We look at 8 crystals of space group Pm-3n in this table. The columns hold the formation energy and shear modulus. Every value was calculated with VASP 6.6.1 using PBE.

```
crystal  formation energy (eV/atom)  shear modulus (GPa)
TiMo3                         0.005                65.61
Nb3Au                        −0.112                67.28
Ta3Au                        −0.040                69.75
Nb3Si                        −0.376                82.33
Nb3Sb                        −0.293                83.27
Ta3Sb                        −0.089                83.37
Nb3Pt                        −0.418                84.33
Mo3Si                        −0.320               129.92
```

For Mo3Si the shear modulus is 129.92 GPa. No crystal in the table goes above that. For TiMo3 it is 65.61 GPa, and none goes below. Now compare formation energy and shear modulus. Crystals with a higher formation energy mostly have a lower shear modulus. This is a tendency, not a strict rule. Here is a case that breaks the rule. Ta3Sb has a formation energy of −0.089 eV/atom, Nb3Si one of −0.376 eV/atom. So the formation energy is higher for Ta3Sb. Its shear modulus is 83.37 GPa, though, and that is higher than 82.33 GPa for Nb3Si.